# Computed mean nearest-neighbour distance and density across crystals that contain antimony

This table contains 16 crystals that contain antimony and their mean nearest-neighbour distance and density, each calculated with PBEsol in SIESTA. These calculations do not establish whether all of the crystals can be made. Some of them exist only on paper.

```
crystal                    mean nearest-neighbour distance (Å)  density (g/cm³)
CsSbO3 (cubic perovskite)                               2.2631            6.882
GaIn3Sb3N (Amm2)                                        2.4276            5.875
Al2GaInB2Sb6 (C2)                                       2.5274            5.218
In3SbP2 (Imm2)                                          2.6040            5.098
MnPdSb (I-4m2)                                          2.6702            8.021
AlIn4Sb3As2 (R3m)                                       2.6834            5.294
In2SbAs (P3m1)                                          2.6974            5.585
Pt3Sb (I4/mmm)                                          2.7836           17.573
Sr6BiSbN2 (Fm-3m)                                       2.7905            5.364
CdSb (Pbca)                                             2.8086            6.773
AuSb4 (Ccce)                                            2.8557            8.543
SrCuSb (P6_3/mmc)                                       2.8628            5.950
BaCd2Sb2 (P-3m1)                                        3.0050            6.382
La2CuHgSb4 (P-4m2)                                      3.0304            8.336
ZrSb2 (Fddd)                                            3.0787            8.060
NaSb (Fd-3m)                                            3.2887            4.389
```

Of the crystals listed, Pt3Sb has the highest density (17.573 g/cm³) and NaSb the lowest density (4.389 g/cm³). Sorting by the mean nearest-neighbour distance does not bring the density into any recognizable order.